Crystals that contain niobium and their computed mean nearest-neighbour distance and minimum optical phonon frequency

The table below lists 14 crystals that contain niobium together with their mean nearest-neighbour distance and minimum optical phonon frequency, all of which were calculated with PET-OMat-S in UPET.

| crystal | mean nearest-neighbour distance (Å) | min. optical phonon at Γ (cm⁻¹) |
|---|---|---|
| ZrHfTaNbO8 (Cmm2) | 2.05 | 72.8 |
| NbMo2 (P4/mmm) | 2.77 | 92.2 |
| Zr2NbCN2 (P-3m1) | 2.28 | 129.0 |
| YNbSN2 (P-6m2) | 2.22 | 61.3 |
| Nb2Mo3 (R-3m) | 2.76 | 193.7 |
| NbGa12 (Im-3) | 2.83 | 51.9 |
| Nb2Mo3 (C2/m) | 2.76 | 148.9 |
| Ti3NbSi4 (Pmm2) | 2.66 | 102.7 |
| NbCoRu (Imma) | 2.59 | −72.4 |
| Nb3V2CN4 (R-3m) | 2.15 | 81.2 |
| ZrNbW2N4 (Pmm2) | 2.18 | 153.8 |
| NbV4C5 (I4/mmm) | 2.06 | 139.3 |
| NbW2C3 (P6_3/mmc) | 2.11 | 75.0 |
| Ti4NbN5 (I4/m) | 2.11 | 133.8 |

The minimum optical phonon frequency does not appear to follow the mean nearest-neighbour distance in any clear way for these crystals. NbGa12 stands out with a mean nearest-neighbour distance of 2.83 Å, the largest in the table, while the mean nearest-neighbour distance of ZrHfTaNbO8, at 2.05 Å, is the smallest.

Where a frequency in the table is negative, it should be read as an imaginary frequency. Such a mode tells us that the structure, as given here, is not stable. Calculations of this kind do not show whether all of these crystals can actually be made, and some of them exist only on paper.